The maximum shift of a host atom and defect formation energy of 13 hydrogen interstitials in crystals that contain silicon were determined by PET-OMat-S calculations in UPET 0.3.1 and are presented below.

| crystal | crystal structure | defect | max. shift of a host atom (Å) | defect formation energy (eV) |
|---|---|---|---|---|
| Hf5Si3 | P6_3/mcm | H interstitial, cell of 33 atoms | 0.0 | -0.588 |
| SiO2 | P4_12_12 | H interstitial, cell of 25 atoms | 0.0 | 2.438 |
| ZrReSi | P-62m | H interstitial, cell of 28 atoms | 0.1 | 0.290 |
| La2NiSi3 | P-6m2 | H interstitial, cell of 25 atoms | 0.1 | -0.418 |
| TaSiAs | P4/nmm | H interstitial, cell of 25 atoms | 0.1 | 1.239 |
| HfPtSi | Pnma | H interstitial, cell of 25 atoms | 0.1 | 0.274 |
| W2Si3Ge | Cmmm | H interstitial, cell of 25 atoms | 0.1 | 1.255 |
| Si5GeC4 | Imm2 | H interstitial, cell of 31 atoms | 0.1 | 0.908 |
| WSi2 | I4/mmm | H interstitial, cell of 28 atoms | 0.1 | 1.410 |
| Ba3SrSi8 | R32 | H interstitial, cell of 25 atoms | 0.2 | 0.184 |
| PtSi | Pnma | H interstitial, cell of 33 atoms | 0.2 | 1.458 |
| Zn4SiSnO8 | I-4 | H interstitial, cell of 29 atoms | 0.2 | 0.490 |
| Si5Ge3 | Amm2 | H interstitial, cell of 33 atoms | 0.5 | 1.231 |

Of all entries, the H interstitial in SiO2 shows the highest defect formation energy, 2.438 eV, whereas the defect formation energy of the H interstitial in Hf5Si3, -0.588 eV, is the lowest. Within this table, no clear relation between the maximum shift of a host atom and the defect formation energy is apparent. The defects considered are neutral. Their energies are given for atoms exchanged with the pure elements.